The table gives the minimum direct gap and mean nearest-neighbour distance of 10 sheets that contain indium, all of which I computed at the rev-vdW-DF2 level using Quantum ESPRESSO.

```
crystal             form  minimum direct gap (eV)  mean nearest-neighbour distance (Å)
InBr3           3 layers                    2.540                                 2.71
In2SeS      single layer                    1.678                                 2.60
GaIn3Se2S2  single layer                    1.658                                 2.51
InSe            2 layers                    1.500                                 2.69
Ga2In2SeS3      2 layers                    1.347                                 2.41
GaInSeS         2 layers                    1.163                                 2.51
Ga5InTe6        2 layers                    1.160                                 2.60
GaIn5Se4S2      2 layers                    1.048                                 2.57
InSiTe3     single layer                    0.845                                 2.59
InSnBiTe4   single layer                    0.657                                 3.05
```

Of all entries, InBr3 has the largest minimum direct gap (2.540 eV) and InSnBiTe4 the smallest (0.657 eV). The minimum direct gap does not follow the mean nearest-neighbour distance in any clear way here.